# Calculated c-axis thermal expansion coefficient at 300 K and lattice parameter c of crystals of space group P4/nmm

The table below gives the c-axis thermal expansion coefficient at 300 K and lattice parameter c of 7 crystals of space group P4/nmm, calculated with PBEsol in VASP.

```
crystal	c-axis thermal expansion coefficient at 300 K (×10⁻⁶/K)	c (Å)
HfSiS	8	7.93
BaICl	13	8.45
PbClF	24	7.19
KLiS	24	6.91
NaInSi	25	7.42
RbLiS	25	7.19
LiBeSb	35	6.50
```

- At 35 ×10⁻⁶/K, the c-axis thermal expansion coefficient at 300 K of LiBeSb is the largest in the table. The c-axis thermal expansion coefficient at 300 K of HfSiS, at 8 ×10⁻⁶/K, is the smallest.
- Crystals with a larger c-axis thermal expansion coefficient at 300 K tend to have a smaller lattice parameter c.
- NaInSi is an exception: its c-axis thermal expansion coefficient at 300 K is larger than that of KLiS (25 ×10⁻⁶/K against 24 ×10⁻⁶/K), yet its lattice parameter c is larger (7.42 Å against 6.91 Å).
- The 3 crystals that contain lithium have a mean c-axis thermal expansion coefficient at 300 K of 28 ×10⁻⁶/K, against 18 ×10⁻⁶/K for the rest.